This table gives elastic constant C44, elastic constant C13 and elastic constant C33 for 8 crystals that contain nickel. The values are not measured. They were calculated with SevenNet-0, using SevenNet.

| crystal | structure | C44 (GPa) | C13 (GPa) | C33 (GPa) |
|---|---|---|---|---|
| Al6CoNiRu | P3m1 | 36.20 | 108.5 | 166 |
| Ni2PdPt | I4/mmm | 94.55 | 197.2 | 226 |
| Ni3RuSi4 | R3 | 33.92 | 158.1 | 235 |
| Al3NiRhIr | P3m1 | 19.53 | 154.8 | 248 |
| Nb4NiSn | P4/mcc | 42.78 | 155.8 | 262 |
| FeCo3Ni3 | R3m | 44.61 | 23.9 | 302 |
| FeNi3Si2 | P-3m1 | 31.55 | 96.8 | 312 |
| MnFe2Ni | P3m1 | 96.32 | 94.2 | 510 |

Crystals with a higher elastic constant C33 mostly have a lower elastic constant C13. This is a tendency, not a strict rule. Ni3RuSi4 and Al6CoNiRu do not follow this tendency. Ni3RuSi4 has the higher elastic constant C33 (235 GPa against 166 GPa), but its elastic constant C13 is higher (158.1 GPa against 108.5 GPa). Among these crystals, the elastic constant C13 ranges from 23.9 GPa for FeCo3Ni3 to 197.2 GPa for Ni2PdPt. For the 3 crystals that contain iron, the mean elastic constant C13 is 71.6 GPa, compared with 154.9 GPa for the others.